Shear modulus and elastic constant C13 for a set of crystals that contain cadmium

VASP calculations with PBE gave the shear modulus and elastic constant C13 of the 15 crystals that contain cadmium in the table.

```
crystal             shear modulus (GPa)  C13 (GPa)
ScInCdO4 (R3m)                     36.2       84.8
Hf2CdAg (P4mm)                     44.7       83.2
MgCd3O4 (P3m1)                     22.3       81.0
CdMoSnO6 (P312)                    34.5       58.8
Cd5Te2S3 (I-4m2)                   15.2       39.0
Cd5TeSe4 (I-4m2)                   14.5       37.2
CaZnCdS3 (P3m1)                     6.3       34.6
MgCdSeS (P3m1)                     16.6       33.6
CdPb2Te2Se (P-3m1)                 17.5       33.4
MgCd3Se4 (P3m1)                    14.8       31.1
CaCd2P2 (P-3m1)                    34.7       30.5
CdHg2Se3 (P3m1)                    14.0       29.2
CdHg4Te5 (I-4m2)                   12.9       29.1
MgCdTe2 (P3m1)                     12.4       22.8
HgCdTe2 (P3m1)                     12.7       21.5
```

Sorting by elastic constant C13 roughly sorts by shear modulus as well, with higher shear moduli mostly among crystals of higher elastic constant C13. The tendency fails for Cd5Te2S3 compared with CaCd2P2. Its elastic constant C13 is higher (39.0 GPa against 30.5 GPa), but its shear modulus is lower (15.2 GPa against 34.7 GPa). The shear modulus ranges from 6.3 GPa for CaZnCdS3 to 44.7 GPa for Hf2CdAg.